## A table of mean nearest-neighbour distance and surface energy for films with (110) faces

Using SevenNet-0+D3(BJ) in SevenNet, we calculated the mean nearest-neighbour distance and surface energy of 16 films with (110) faces, and the results are listed below.

\begin{tabular}{lrrrr}
\hline
crystal & crystal structure & film & mean nearest-neighbour distance (Å) & surface energy (J/m²) \\
\hline
RbI(110) & CsCl type & 18.5 Å & 3.781 & 0.192 \\
Sc2Si2O7(110) & C2/m & 15.2 Å & 1.716 & 1.151 \\
YScN2(110) & P4/mmm & 9.4 Å & 2.241 & 1.380 \\
SrO(110) & rock salt & 9.0 Å & 2.467 & 1.374 \\
TiO2(110) & P4\_2/mnm & 9.7 Å & 1.895 & 1.060 \\
Ta2O5(110) & Cmmm & 7.4 Å & 1.900 & 0.764 \\
Ba2YNbO6(110) & Fm-3m & 8.9 Å & 2.177 & 1.443 \\
LiCl(110) & rock salt & 20.0 Å & 2.470 & 0.552 \\
InP(110) & zinc blende & 12.6 Å & 2.531 & 0.748 \\
SnS2(110) & Pa-3 & 6.8 Å & 2.410 & 0.179 \\
SiO2(110) & rutile & 11.8 Å & 1.739 & 1.611 \\
SrB6(110) & Pm-3m & 5.9 Å & 1.888 & 2.599 \\
Sc3Al2N5(110) & C2/m & 11.6 Å & 2.013 & 2.824 \\
CdSe(110) & zinc blende & 12.9 Å & 2.624 & 0.453 \\
GaSb(110) & zinc blende & 12.8 Å & 2.641 & 0.591 \\
AlAs(110) & zinc blende & 12.2 Å & 2.436 & 0.851 \\
\hline
\end{tabular}

- At the top end of the mean nearest-neighbour distance range sits RbI(110) with 3.781 Å, and at the bottom end sits Sc2Si2O7(110) with 1.716 Å.
- Crystals with a higher surface energy tend to have a smaller mean nearest-neighbour distance, though there are exceptions.
- Exceptions exist. Take Sc3Al2N5(110): its surface energy, 2.824 J/m², is higher than that of Sc2Si2O7(110), 1.151 J/m². Yet its mean nearest-neighbour distance, 2.013 Å, is larger than that of Sc2Si2O7(110), 1.716 Å.